## Calculated longitudinal speed of sound, entropy at 298 K and heat capacity at 300 K across crystals that contain iodine

In what follows, 12 crystals that contain iodine are compared by their longitudinal speed of sound, entropy at 298 K and heat capacity at 300 K, all calculated with PBEsol in VASP.

```
crystal,structure,longitudinal speed of sound (km/s),entropy at 298 K (J/(K·mol of atoms)),isobaric heat capacity at 300 K (J/(K·mol of atoms))
Rb2IBr,P4/mmm,2.4,58,26.5
Cu2HgI4,P-42m,2.4,51,24.7
KNa3I4,Pm-3m,2.7,51,26.5
LaI3,P6_3/m,2.7,49,25.3
NaI,rock salt,2.8,49,26.1
Na4I3Br,Pm-3m,2.9,48,26.4
BaICl,P4/nmm,3.1,47,25.5
CuI,zinc blende,3.4,44,24.7
Cu2IBr,P-4m2,3.5,44,24.6
Ba2CuIO2,R-3m,3.5,37,22.8
Na4ICl3,Pm-3m,3.8,42,26.4
Ca6As2PI3,C2/m,4.1,39,24.5
```

Crystals with a higher longitudinal speed of sound mostly have a lower entropy at 298 K. One exception is Na4ICl3: its longitudinal speed of sound is higher than that of Ba2CuIO2 (3.8 km/s against 3.5 km/s), yet its entropy at 298 K, 42 J/(K·mol of atoms), is higher than that of Ba2CuIO2, 37 J/(K·mol of atoms).